### Computed ionisation energy and band gap for a set of films that contain tellurium

Using GPAW with local orbitals, we computed the ionisation energy and band gap of 17 films that contain tellurium at the PBE level. The results are listed in the table.

| crystal | crystal structure | film | ionisation energy (eV) | band gap (eV) |
|---|---|---|---|---|
| GaAuTeS(11-20) | R3m | 6.4 Å | 4.738 | 0.5 |
| GeSnTeS(11-20) | R3m | 6.3 Å | 4.656 | 0.7 |
| Ge3TeSeS(010) | Cm | 6.0 Å | 4.924 | 0.8 |
| GeTe(11-20) | R3m | 8.5 Å | 4.653 | 0.8 |
| As2Te2S(010) | C2/m | 3.9 Å | 4.870 | 1.0 |
| SnPbTeS(010) | Cm | 8.8 Å | 4.407 | 1.0 |
| Ga4TeSe5(010) | – | 12 Å, Te at the surface | 4.946 | 1.1 |
| InSb3Te4Se2(010) | Cm | 4.2 Å | 4.796 | 1.4 |
| CdTe(10-10) | wurtzite | 8.1 Å | 5.340 | 1.4 |
| ZnTe(110) | zinc blende | 17.5 Å | 5.167 | 1.5 |
| BiSb3Te5Se(010) | Cm | 4.3 Å | 4.715 | 1.5 |
| CdPbTeSe(11-20) | R3m | 8.7 Å | 5.021 | 1.7 |
| Zn4Te2SeS(010) | Cm | 10.4 Å | 5.469 | 1.8 |
| MgPbTeSe(11-20) | R3m | 4.3 Å | 5.159 | 1.9 |
| Cd3Te2Se(11-20) | P3m1 | 4.6 Å | 5.468 | 2.1 |
| MgTe(110) | zinc blende | 6.9 Å | 5.698 | 2.3 |
| TeO2(010) | P2_12_12_1 | 5.1 Å | 5.275 | 2.9 |

In general, the band gap increases with the ionisation energy, so that a higher ionisation energy mostly goes along with a larger band gap. Comparing GaAuTeS(11-20) and SnPbTeS(010) shows a deviation from this behaviour, since GaAuTeS(11-20) combines a higher ionisation energy (4.738 eV against 4.407 eV) with a band gap that is smaller (0.5 eV against 1.0 eV). The same kind of exception also holds for Ge3TeSeS(010) and BiSb3Te5Se(010), where the ionisation energy of Ge3TeSeS(010) (4.924 eV) is higher than that of BiSb3Te5Se(010) (4.715 eV), although the band gap of Ge3TeSeS(010) (0.8 eV) is smaller than the 1.5 eV of BiSb3Te5Se(010). With a band gap of 2.9 eV, TeO2(010) stands at the upper end of the range, while GaAuTeS(11-20), at 0.5 eV, marks the lower end.